The table below lists the Debye temperature, density and longitudinal speed of sound of 10 crystals that contain strontium, calculated with SevenNet-l3i5 in SevenNet.

| crystal | structure | elastic Debye temperature (K) | density (g/cm³) | longitudinal speed of sound (km/s) |
|---|---|---|---|---|
| SrCaSn2O6 | Fm-3m | 544 | 5.60 | 6.84 |
| Sr2ZrNbO6 | P4/mmm | 497 | 5.32 | 6.82 |
| Sr2NbSnO6 | P4/mmm | 490 | 5.75 | 6.52 |
| SrSn2PbO6 | Pmn2_1 | 414 | 7.50 | 5.57 |
| Sr4MgCdSi4O14 | P-4 | 405 | 3.85 | 5.72 |
| SrTa2PbO6 | Fm-3m | 377 | 9.19 | 5.43 |
| BaSr2O3 | P-3m1 | 368 | 5.24 | 5.17 |
| SrGa2Ge2O8 | P-3 | 361 | 4.06 | 5.40 |
| SrBiSbO6 | P312 | 327 | 5.95 | 4.61 |
| BaSr3Cl4F4 | I4mm | 266 | 3.99 | 4.21 |

In terms of longitudinal speed of sound, the extremes are SrCaSn2O6 (6.84 km/s) and BaSr3Cl4F4 (4.21 km/s). On the whole, the Debye temperature tends to rise with the longitudinal speed of sound. For Sr4MgCdSi4O14 and SrSn2PbO6 the pattern is reversed: Sr4MgCdSi4O14 has the higher longitudinal speed of sound (5.72 km/s vs 5.57 km/s) but the lower Debye temperature (405 K vs 414 K). The mean longitudinal speed of sound is 6.31 km/s among the 3 crystals that contain tin and 5.34 km/s among the rest.